Survey of ionisation energy, electron affinity and band gap across single layers that contain selenium

The table below lists the ionisation energy, electron affinity and band gap of 10 single layers that contain selenium, calculated with PBE in CP2K 2026.2.

\begin{tabular}{lrrr}
\hline
crystal & ionisation energy (eV) & electron affinity (eV) & band gap (eV) \\
\hline
TaNbSe2S2I4 & 5.2 & 3.77 & 1.4 \\
Sc4SeS5 & 6.6 & 5.31 & 1.3 \\
Ge2TeSe & 4.6 & 3.60 & 1.0 \\
BiSb3Te2Se4 & 5.6 & 4.78 & 0.8 \\
Hf3TeSe2S3 & 5.8 & 5.06 & 0.7 \\
Hf4TeSe4S3 & 5.7 & 5.11 & 0.6 \\
GaSb3Te4Se2 & 4.8 & 4.22 & 0.6 \\
GeSnSb4Te6Se2 & 5.1 & 4.51 & 0.6 \\
HfSe3 & 5.4 & 5.01 & 0.4 \\
CrPSe4 & 5.3 & 5.11 & 0.2 \\
\hline
\end{tabular}

The electron affinity ranges from 3.60 eV for Ge2TeSe to 5.31 eV for Sc4SeS5. On the whole, a higher ionisation energy is accompanied by a larger electron affinity. An exception is BiSb3Te2Se4. Its ionisation energy (5.6 eV) is higher than that of CrPSe4 (5.3 eV), yet its electron affinity, 4.78 eV, is smaller than the 5.11 eV of CrPSe4.